Worked example: mean nearest-neighbour distance and band gap of sheets that contain zinc

The following table collects the mean nearest-neighbour distance and band gap for 18 sheets that contain zinc. Every entry comes from a calculation with PBE in GPAW.

```
crystal     mean nearest-neighbour distance (Å)  band gap (eV)
Zn4Ge3PbO8                                 2.04           1.78
ZnSnS2                                     2.45           1.72
ZnSnSe2                                    2.58           1.35
Zn4GePb3O8                                 2.08           1.75
Zn2In2S5                                   2.41           0.00
MnZnPCl                                    2.38           0.00
ZnGeCl6                                    2.35           2.53
Zn2NF                                      1.98           0.00
Mg2ZnCl6                                   2.50           4.75
ZnAl2S4                                    2.28           0.00
ZnHgI4                                     2.62           2.05
Zn2CdHgCl8                                 2.53           2.81
Zn2GePbO4                                  2.06           1.77
ZnPt3Se4                                   2.47           0.28
ZnS                                        2.25           2.54
ZnNiPCl                                    2.28           0.00
ZnIn2S4                                    2.44           0.00
Sc2ZnS4                                    2.40           0.00
```

There is no obvious tendency linking mean nearest-neighbour distance and band gap among these crystals.